A table of point defects in crystals that contain selenium with their change in volume per atom and distance to the site's neighbours

Here are 11 point defects in crystals that contain selenium together with their change in volume per atom and distance to the site's neighbours. These values are calculated, not measured: the method is PBE+D3(BJ), and the program is GPAW 26.7.0.

| crystal | crystal structure | defect | change in volume (%) | mean distance to neighbours (Å) |
|---|---|---|---|---|
| Hf3Se2S4 | P-3m1 | 6.25% As | -0.748 | 2.666 |
| ZrHf2Se6 | P-3m1 | 4.17% P | -1.152 | 2.555 |
| Ga4Se3S | P3m1 | Zn-doped, −2.4% biaxial strain in the (0001) plane, cell of 32 atoms | -2.543 | 2.411 |
| ZrHfTe2Se2 | P3m1 | La-doped, cell of 24 atoms | 3.563 | 2.993 |
| TaMoSe4 | P-6m2 | W-doped, cell of 24 atoms | -1.216 | 2.545 |
| PtSnSe4 | P-3m1 | Zr-doped, cell of 24 atoms | -0.189 | 2.686 |
| NbWSe2S2 | P-6m2 | 12.5% Sb | 1.912 | 2.897 |
| WTeSe | P6_3mc | P-doped, cell of 24 atoms | -1.375 | 2.412 |
| WMoSe4 | P-6m2 | S-doped, cell of 24 atoms | -0.719 | 2.405 |
| GeSnSe4 | P-3m1 | Ga-doped, cell of 24 atoms | -3.749 | 2.612 |
| Ga2TeSe | P-6m2 | Ge-doped, cell of 32 atoms | -0.373 | 2.624 |

Now compare change in volume per atom with distance to the site's neighbours. On the whole, the crystals with a larger change in volume per atom are also the ones whose distance to the site's neighbours is larger. A departure from this is found for S-doped WMoSe4 and Ga-doped GeSnSe4. Although the change in volume per atom of S-doped WMoSe4 is larger (-0.719 % versus -3.749 %), its distance to the site's neighbours is smaller (2.405 Å versus 2.612 Å).